## Calculated bulk modulus and c-axis product of resistivity and mean free path of crystals of space group P4mm

For 10 crystals of space group P4mm, the table gives bulk modulus and c-axis product of resistivity and mean free path. The values come from PBEsol calculations run in the unnamed code.

| crystal | bulk modulus (GPa) | c-axis product of resistivity and mean free path (×10⁻¹⁶ Ω m²) |
|---|---|---|
| Al3NiCuPt | 165 | 14.502 |
| TiWSi2Ge2 | 169 | 20.076 |
| Al3CoNiRh | 190 | 14.474 |
| NbAlNiRu | 204 | 10.625 |
| WMoSi2Ge2 | 205 | 37.546 |
| TiAlNiIr | 205 | 8.388 |
| NiRuSi2 | 215 | 14.303 |
| AlNiRuMo | 229 | 17.134 |
| Ta2CuRu | 236 | 18.019 |
| AlRhRuMo | 254 | 9.269 |

C-axis product of resistivity and mean free path does not follow bulk modulus in any clear way here. NbAlNiRu and WMoSi2Ge2 have nearly the same bulk modulus, 204 GPa and 205 GPa, but clearly different c-axis products of resistivity and mean free path, 10.625 ×10⁻¹⁶ Ω m² and 37.546 ×10⁻¹⁶ Ω m². The 5 crystals that contain ruthenium have a mean bulk modulus of 228 GPa, the others one of 187 GPa. Bulk modulus ranges from 165 GPa for Al3NiCuPt up to 254 GPa for AlRhRuMo.